## Computed volume per atom and density for a set of crystals that contain niobium

This table contains 13 crystals that contain niobium. Their volume per atom and density were not taken from experiment but calculated with PET-MAD-S 1.6 in UPET. Unlike the other columns, the mean atomic mass is determined by the composition alone and does not come from the calculations.

```
crystal             mean atomic mass (u)  volume per atom (Å³)  density (g/cm³)
TiNbO4 (Cmmm)                       34.1                  11.1            5.108
Nb3AlC2 (P6_3/mmc)                  55.0                  13.5            6.747
Ta3NbO10 (Pmm2)                     56.8                  12.4            7.595
TiTa2Nb3N6 (Cm)                     64.4                  10.6           10.100
HfNb2CN2 (Imm2)                     67.4                  11.3            9.878
NbRuC (P-62m)                       68.7                  11.8            9.678
NbWSi3Ge (Cm)                       72.3                  14.3            8.373
Nb2InC (P6_3/mmc)                   78.2                  15.9            8.165
Nb2Pd3Se8 (Pbam)                    87.4                  23.7            6.131
TaNb2Ge6 (C222)                     89.2                  16.1            9.215
NbTlGeC (R3m)                       95.5                  21.1            7.501
Nb3Sn (Cu3Au type)                  99.4                  18.8            8.792
TaNbW2 (Pm)                        160.4                  16.9           15.748
```

The volume per atom ranges from 10.6 Å³ for TiTa2Nb3N6 to 23.7 Å³ for Nb2Pd3Se8. The mean atomic mass and the volume per atom largely increase together: the larger the volume per atom, the higher the mean atomic mass in most cases. An exception to this tendency is Nb3AlC2: its volume per atom is larger than that of HfNb2CN2 (13.5 Å³ against 11.3 Å³), yet its mean atomic mass is lower (55.0 u against 67.4 u).